### Calculated surface energy, electron affinity and ionisation energy for films with (111) faces that contain chlorine

This table holds the calculated surface energy, electron affinity and ionisation energy of 7 films with (111) faces that contain chlorine. The calculations were done in VASP 6.6.1 at the PBE level.

| crystal | crystal structure | film | surface energy (J/m²) | electron affinity (eV) | ionisation energy (eV) |
|---|---|---|---|---|---|
| Rb2TiCl6(111) | Fm-3m | 11.8 Å | 0.06 | 4.48 | 6.720 |
| K2PtCl6(111) | Fm-3m | 11.5 Å | 0.06 | 4.75 | 6.699 |
| K2PdCl6(111) | Fm-3m | 17.2 Å | 0.06 | 5.60 | 6.845 |
| Cs2PbCl6(111) | Fm-3m | 12.5 Å | 0.05 | 5.43 | 6.961 |
| Cs2TeCl6(111) | Fm-3m | 6.2 Å | 0.05 | 3.29 | 6.152 |
| Tl2SnCl6(111) | Fm-3m | 17.8 Å | 0.03 | 4.77 | 7.336 |
| Rb2TeCl6(111) | Fm-3m | 18.3 Å | 0.04 | 3.52 | 6.217 |

The electron affinity is largest for K2PdCl6(111) (5.60 eV) and smallest for Cs2TeCl6(111) (3.29 eV). Crystals with a larger electron affinity mostly have a higher ionisation energy as well. K2PdCl6(111) and Tl2SnCl6(111) go against this tendency. With an electron affinity of 5.60 eV, K2PdCl6(111) is above Tl2SnCl6(111) (4.77 eV), while the ionisation energy of K2PdCl6(111), 6.845 eV, is lower than that of Tl2SnCl6(111), 7.336 eV.